### Grüneisen parameter, bulk modulus and heat capacity at 300 K for a set of crystals that contain platinum

In this exercise we work with 8 crystals that contain platinum, whose Grüneisen parameter, bulk modulus and heat capacity at 300 K were computed at the PET-OMAD-S level in UPET 0.3.1. Mean atomic masses need no calculation of this kind, since they follow from the formula.

| crystal | structure | mean atomic mass (u) | Grüneisen parameter at 300 K | bulk modulus (GPa) | isobaric heat capacity at 300 K (J/(K·mol of atoms)) |
|---|---|---|---|---|---|
| CuPt | P4/mmm | 129.3 | 2.7 | 198 | 25 |
| PtRe | Pmma | 190.6 | 2.5 | 321 | 24 |
| Al3PtRhIr | P4mm | 95.2 | 2.2 | 199 | 23 |
| Ti3Pt | Pm-3n | 84.7 | 1.7 | 151 | 24 |
| Pd3PtAs8 | R-3 | 92.8 | 1.6 | 124 | 24 |
| PdPtAs4 | P2_1/c | 100.2 | 1.6 | 130 | 24 |
| TiPtGe | half-Heusler | 105.2 | 1.6 | 155 | 23 |
| K2PtCl4 | P4/mmm | 59.3 | 1.3 | 14 | 25 |

Of all entries, PtRe shows the highest bulk modulus (321 GPa), while K2PtCl4 shows the lowest (14 GPa). As a rule, though not without exceptions, a larger Grüneisen parameter goes together with a higher bulk modulus in this table. Compare CuPt with PtRe. With 2.7 against 2.5, CuPt has the larger Grüneisen parameter, and still its bulk modulus is lower: 198 GPa against 321 GPa.